## Data brief: mean nearest-neighbour distance and density of crystals of space group Pm

The table lists the mean nearest-neighbour distance and density of 15 crystals of space group Pm, calculated with PBE in VASP. The mean atomic masses were derived from the formulas alone.

```
crystal       mean atomic mass (u)  mean nearest-neighbour distance (Å)  density (g/cm³)
Si5Ge3                          45                                 2.38            3.455
AlGa2BiP4                       62                                 2.42            4.460
Ga2In3SbAsP3                    77                                 2.53            4.821
Cs3TlPb4Br12                   120                                 3.13            5.028
ZrHfSi2Ge2N8                    42                                 1.83            5.146
Ge3SnTe2SeS                     88                                 2.69            5.470
AlGa6InN8                       42                                 1.96            5.760
Hf2Si3GeN8                      45                                 1.81            5.783
HfSiGeN4                        48                                 1.82            5.956
TaNbSbPS2                       82                                 2.51            6.958
TiNiPdPtSi4                     65                                 2.43            7.305
PdPtRu2Si4                      77                                 2.43            8.955
Ta3Nb3C2N4                      75                                 2.10           10.585
Hf3VB4                          79                                 2.13           10.829
Pt5RuSiGe2                     139                                 2.44           14.855
```

The largest mean nearest-neighbour distance in the table belonged to Cs3TlPb4Br12 (3.13 Å), the smallest to Hf2Si3GeN8 (1.81 Å). Where the mean nearest-neighbour distance was larger, the mean atomic mass was usually higher too. TiNiPdPtSi4 and Hf3VB4 went against this tendency. TiNiPdPtSi4 had the larger mean nearest-neighbour distance (2.43 Å against 2.13 Å), yet its mean atomic mass (65 u) was lower than that of Hf3VB4 (79 u).